### Survey of effective electron mass and band gap across crystals of four elements

Listed below are 14 crystals of four elements together with their effective electron mass and band gap, each obtained from an r2SCAN+D3(BJ) calculation in the unnamed plane-wave code. Note on method: the structures were relaxed with PBE ahead of, and independently of, the calculations reported here.

```
crystal,structure,electron mass (mₑ),band gap (eV)
Zn2Cd2Te3Se,R3m,0.1,0.9
Sc2Ga2InN5,Cm,0.2,2.1
YAlGa2N4,Pm,0.2,2.1
Mg3Zn4CdO8,Pm,0.3,1.7
ScAlGa2N4,Pm,0.3,3.1
Sc2AlInN4,Cm,0.5,1.7
Sc2Al2InN5,Cm,0.6,2.1
Rb2PtBr3Cl3,R3m,0.7,1.9
Cs2PtBr3Cl3,R3m,0.9,2.0
Na2Nb2S3O3,R3,1.0,1.3
Na2Nb2Se3O3,R3,1.0,0.8
Ta2NbBiO10,Amm2,1.1,1.5
Ta2NbAsO10,Amm2,1.8,3.6
Ta2NbPO10,Amm2,2.1,3.6
```

Splitting the table, the 3 entries that contain tantalum average 2.9 eV in band gap, compared with 1.8 eV for the others. Within this set, knowing the effective electron mass of a crystal says little about its band gap.